For 6 crystals of space group P-3m1, the volume per atom and density were calculated at the PBEsol level using VASP. The results are collected in the following table.

| crystal | volume per atom (Å³) | density (g/cm³) |
|---|---|---|
| Si5Sn | 22.11 | 3.244 |
| Ta3Cu2 | 16.30 | 13.651 |
| CoOs | 12.39 | 16.697 |
| Na2NiO2 | 13.60 | 3.339 |
| IrRu6 | 13.43 | 14.111 |
| TiTaW2 | 16.11 | 15.375 |

The volume per atom is largest for Si5Sn and smallest for CoOs, at 22.11 Å³ and 12.39 Å³ respectively. The volume per atom and the density tend to run in opposite directions: where the volume per atom is larger, the density is usually lower. Compare Ta3Cu2 and Na2NiO2: the volume per atom is 16.30 Å³ for Ta3Cu2 and 13.60 Å³ for Na2NiO2, so Ta3Cu2 has the larger volume per atom. Its density, however, is higher: 13.651 g/cm³ against 3.339 g/cm³. The larger volume per atom of Ta3Cu2 would lower its density, but its mean atomic mass of 134 u, compared with 27 u for Na2NiO2, raises it by more. Hence Ta3Cu2 is the denser of the two.